For 11 crystals that contain chlorine, the formation energy and mean nearest-neighbour distance given below were calculated with MACE-MPA-0+D3(BJ) using MACE.

<table>
<tr><th>crystal</th><th>structure</th><th>formation energy (eV/atom)</th><th>mean nearest-neighbour distance (Å)</th></tr>
<tr><td>K5SeCl3</td><td>P-62m</td><td>−1.560</td><td>2.989</td></tr>
<tr><td>Re3S4Cl</td><td>P-1</td><td>−0.685</td><td>2.380</td></tr>
<tr><td>Cs2LiLaCl6</td><td>Fm-3m</td><td>−2.390</td><td>2.831</td></tr>
<tr><td>AgCl</td><td>rock salt</td><td>−0.561</td><td>2.763</td></tr>
<tr><td>CaCl2</td><td>Pnnm</td><td>−2.651</td><td>2.732</td></tr>
<tr><td>Mg2ZnCl6</td><td>C2/m</td><td>−1.825</td><td>2.480</td></tr>
<tr><td>GaSbI3Cl3</td><td>P3</td><td>−0.935</td><td>2.582</td></tr>
<tr><td>LiH2ClO</td><td>Cmcm</td><td>−1.565</td><td>1.437</td></tr>
<tr><td>TiCl4</td><td>P2/c</td><td>−1.757</td><td>2.253</td></tr>
<tr><td>Hf4As2BrClO4</td><td>P1</td><td>−2.310</td><td>2.258</td></tr>
<tr><td>CdCl2</td><td>R-3m</td><td>−1.292</td><td>2.656</td></tr>
</table>

- Of all entries, the highest formation energy belongs to AgCl (−0.561 eV/atom) and the lowest formation energy to CaCl2 (−2.651 eV/atom).
- Knowing the formation energy of one of these crystals gives little indication of its mean nearest-neighbour distance.
- Although their formation energy is almost equal (−1.560 eV/atom for K5SeCl3, −1.565 eV/atom for LiH2ClO), the two crystals differ markedly in mean nearest-neighbour distance, with 2.989 Å and 1.437 Å.